For 13 crystals of space group P-3m1, the table gives mean nearest-neighbour distance and formation energy as calculated with PBEsol in VASP. The mean atomic mass needs no calculation of the crystal, since the formula fixes it.

```
crystal	mean atomic mass (u)	mean nearest-neighbour distance (Å)	formation energy (eV/atom)
CoCu2Au3Sn6	124	2.6334	-0.14
Li2Ag3Au3	116	2.7638	-0.26
MnZnS2	46	2.5263	-0.48
FeCo2Si6	38	2.3004	-0.52
CrMoP2	52	2.3423	-0.64
TiTa5C6	85	2.2073	-0.73
Ti4AlGaC2	39	2.2779	-0.80
YInN2	58	2.3724	-0.87
CaAg2S2	64	2.6336	-0.90
ZrHfMo4N6	61	2.1829	-0.91
HfTa2CN2	97	2.2055	-1.27
Cs3Sb2Br9	97	2.9809	-1.34
Sr2CaS3	52	2.9166	-2.19
```

With −0.14 eV/atom, CoCu2Au3Sn6 has the highest formation energy in the table, while Sr2CaS3 has the lowest, −2.19 eV/atom. Comparing the formation energy with the mean atomic mass row by row gives no clear pattern.